Films that contain niobium: surface energy and mean nearest-neighbour distance

Here we look at 12 films that contain niobium. Their surface energy and mean nearest-neighbour distance were calculated in MACE with MACE-MPA-0, and the table below shows the results.

| crystal | crystal structure | film | surface energy (J/m²) | mean nearest-neighbour distance (Å) |
|---|---|---|---|---|
| Nb2GaRh(110) | Pmmm | 6.9 Å | 1.8 | 2.756 |
| TaNb3O8(100) | Cmmm | 10.4 Å | 0.9 | 1.983 |
| ScNbSiGe(010) | Pmc2_1 | 15.5 Å | 1.8 | 2.581 |
| NbMn(10-10) | R-3m | 3.4 Å | 1.7 | 2.507 |
| TaNbCN(11-20) | R3m | 7.8 Å | 2.2 | 2.127 |
| NbIrSi(100) | Pnma | 6.4 Å | 2.9 | 2.473 |
| NbAlO4(100) | C2/m | 5.8 Å | 0.6 | 1.860 |
| TaNbRu2(110) | P4/mmm | 6.5 Å | 2.2 | 2.657 |
| Nb2CN(100) | Imm2 | 7.5 Å | 2.1 | 2.145 |
| MgNb2S4(100) | Pnnm | 11.5 Å | 1.2 | 2.465 |
| Ta2Nb2C3(11-20) | R3m | 7.8 Å | 2.8 | 2.122 |
| Nb3CN2(11-20) | P-6m2 | 7.5 Å | 2.2 | 2.145 |

- The surface energy is highest for NbIrSi(100), at 2.9 J/m², and lowest for NbAlO4(100), at 0.6 J/m².
- For this set of crystals, the surface energy neither rises nor falls in any recognisable way with the mean nearest-neighbour distance.
- Although the mean nearest-neighbour distance of NbMn(10-10) (2.507 Å) is close to that of NbIrSi(100) (2.473 Å), the surface energy is 1.7 J/m² for NbMn(10-10) and 2.9 J/m² for NbIrSi(100).